## Calculated effective hole mass and effective electron mass of crystals that contain oxygen

The following effective hole mass and effective electron mass of 8 crystals that contain oxygen come from calculations I ran in VASP with revTPSS. The crystal structures were relaxed beforehand with PBE. Unlike the other columns, the mean atomic mass is fixed by the formula.

\begin{tabular}{lrrr}
\hline
crystal & hole mass (mₑ) & mean atomic mass (u) & electron mass (mₑ) \\
\hline
Si3GeO8 (Cmmm) & 1.259 & 24 & 0.38 \\
TiO2 (Pnma) & 1.875 & 27 & 2.37 \\
MnSiCO (Cm) & 1.136 & 28 & 1.25 \\
TaAlSi2O8 (I-4m2) & 1.931 & 33 & 1.25 \\
LaYAl2O6 (P-3m1) & 1.637 & 38 & 0.38 \\
Ba2ZrTiO6 (P4/mmm) & 1.211 & 51 & 0.61 \\
Cu7AuO4 (C2/m) & 0.503 & 59 & 1.43 \\
LaLuO3 (cubic perovskite) & 0.657 & 72 & 0.72 \\
\hline
\end{tabular}

In this set, knowing the effective electron mass of a crystal tells little about its effective hole mass.